# Films that contain germanium: calculated work function and mean nearest-neighbour distance

For 14 films that contain germanium, the work function and mean nearest-neighbour distance were determined by calculation. The method was rev-vdW-DF2 and the code was CP2K.

```
crystal              crystal structure                     film  work function (eV)  mean nearest-neighbour distance (Å)
TaWSi2GeC(100)                       –    8 Å, C at the surface                4.76                                2.255
RuGe(001)                        P2_13                    7.3 Å                4.90                                2.486
GeSn2P3(100)                         –  12 Å, Ge at the surface                5.29                                2.539
Ti4PdSi2Ge(010)                      –   7 Å, Pd at the surface                4.30                                2.565
TaNbWGe6(001)                        –   14 Å, W at the surface                4.82                                2.607
TaWSi2Ge2(100)                       –   8 Å, Ge at the surface                4.51                                2.612
NbWSi2Ge2(100)                       –  12 Å, Ge at the surface                4.65                                2.629
Nb3V2W3Si6Ge4(100)                   –   12 Å, V at the surface                4.29                                2.631
Ti4Si2GePb(010)                      –   7 Å, Pb at the surface                4.35                                2.649
Hf2Nb3W3Si6Ge4(100)                  –  12 Å, Hf at the surface                3.51                                2.658
ZrTaWSi2Ge(100)                      –   8 Å, Zr at the surface                3.33                                2.677
Hf2Ge2SbP(100)                       –    8 Å, P at the surface                4.58                                2.684
Hf2Ge2SbAs(100)                      –   8 Å, As at the surface                4.43                                2.752
Hf2Ge2BiSb(100)                      –   8 Å, Bi at the surface                4.19                                2.804
```

Hf2Ge2BiSb(100) shows the largest mean nearest-neighbour distance of the set (2.804 Å). At the other end lies TaWSi2GeC(100), with 2.255 Å. On the whole, the data show an inverse tendency, with a smaller mean nearest-neighbour distance mostly found alongside a larger work function. Hf2Ge2SbP(100) and Ti4PdSi2Ge(010) run counter to this tendency. The work function of Hf2Ge2SbP(100) (4.58 eV) exceeds that of Ti4PdSi2Ge(010) (4.30 eV), whereas the mean nearest-neighbour distance of Hf2Ge2SbP(100) (2.684 Å) is larger than that of Ti4PdSi2Ge(010) (2.565 Å). The tendency is broken too by Hf2Ge2SbAs(100) relative to Nb3V2W3Si6Ge4(100): despite the larger work function of Hf2Ge2SbAs(100) (4.43 eV, against 4.29 eV for Nb3V2W3Si6Ge4(100)), the mean nearest-neighbour distance of Hf2Ge2SbAs(100) (2.752 Å) is larger than that of Nb3V2W3Si6Ge4(100) (2.631 Å).